## Data for silicon vacancies: outward shift of the neighbours and defect formation energy

Below are 7 silicon vacancies with their outward shift of the neighbours and defect formation energy. All values are calculated, with PET-OMAD-S+D3(BJ) in UPET.

\begin{tabular}{lrrrr}
\hline
crystal & crystal structure & defect & mean outward shift of neighbours (Å) & defect formation energy (eV) \\
\hline
IrSi & P2\_13 & Si vacancy, cell of 31 atoms & -0.02 & 0.553 \\
MoSi2 & P6\_222 & Si vacancy, cell of 26 atoms & -0.03 & 0.799 \\
RuSi & P2\_13 & Si vacancy, cell of 31 atoms & -0.04 & 1.998 \\
HfPtSi & half-Heusler & Si vacancy, cell of 23 atoms & 0.06 & 4.365 \\
Si7SnC8 & Cm & Si vacancy (site 5 of 7), cell of 31 atoms & 0.37 & 7.630 \\
Si4GeC5 & R3m & Si vacancy (site 3 of 4), cell of 39 atoms & 0.16 & 7.985 \\
SiC & zinc blende & Si vacancy, cell of 53 atoms & 0.13 & 8.004 \\
\hline
\end{tabular}

In this table the largest outward shift of the neighbours belongs to the Si vacancy in Si7SnC8, with 0.37 Å, and the smallest outward shift of the neighbours to the Si vacancy in RuSi, with -0.04 Å. In most pairs of crystals, the one with the higher defect formation energy also has the larger outward shift of the neighbours. One deviation concerns the Si vacancy in RuSi and the Si vacancy in IrSi: with 1.998 eV against 0.553 eV, the Si vacancy in RuSi has the higher defect formation energy, yet its outward shift of the neighbours, -0.04 Å, is smaller than the -0.02 Å of the Si vacancy in IrSi. A mean outward shift of the neighbours of 0.22 Å is found for the 3 crystals that contain carbon, against -0.01 Å for the remaining ones.

For the neutral defects listed, the energies are relative to the pure elements, with which atoms are exchanged.